### Lattice parameter c and Fermi velocity across a set of crystals of space group Immm

I ran r2SCAN calculations in the unnamed plane-wave code for 14 crystals of space group Immm, and the table gives the resulting lattice parameter c and Fermi velocity.

| crystal | c (Å) | mean Fermi velocity (×10⁵ m/s) |
|---|---|---|
| LiGe | 6.6601 | 6.54 |
| NiCu2 | 7.4991 | 4.87 |
| TiNbSi2 | 7.5151 | 5.62 |
| TaNbSi2 | 7.5167 | 8.03 |
| HfNbSi2 | 7.5689 | 6.53 |
| ZrNbSi2 | 7.5763 | 6.32 |
| TaCu2 | 7.8418 | 5.64 |
| NbCu2 | 7.9293 | 4.78 |
| Cu2Ru | 7.9545 | 3.85 |
| AuPd2 | 8.4505 | 3.01 |
| TiGe2 | 8.7524 | 6.31 |
| Nb3Al | 8.7966 | 3.43 |
| HfSi2 | 8.9660 | 6.48 |
| NbMo3 | 9.0171 | 7.36 |

The Fermi velocity did not follow the lattice parameter c in any clear way here. Of all the crystals in the table, TaNbSi2 came out with the highest Fermi velocity, 8.03 ×10⁵ m/s, while AuPd2 came out with the lowest Fermi velocity, 3.01 ×10⁵ m/s. Taking only the 5 crystals that contain silicon, I got a mean Fermi velocity of 6.60 ×10⁵ m/s. The others gave a mean of 5.09 ×10⁵ m/s. NiCu2 and TaNbSi2 had nearly the same lattice parameter c (7.4991 Å and 7.5167 Å) but clearly different Fermi velocity: 4.87 ×10⁵ m/s against 8.03 ×10⁵ m/s.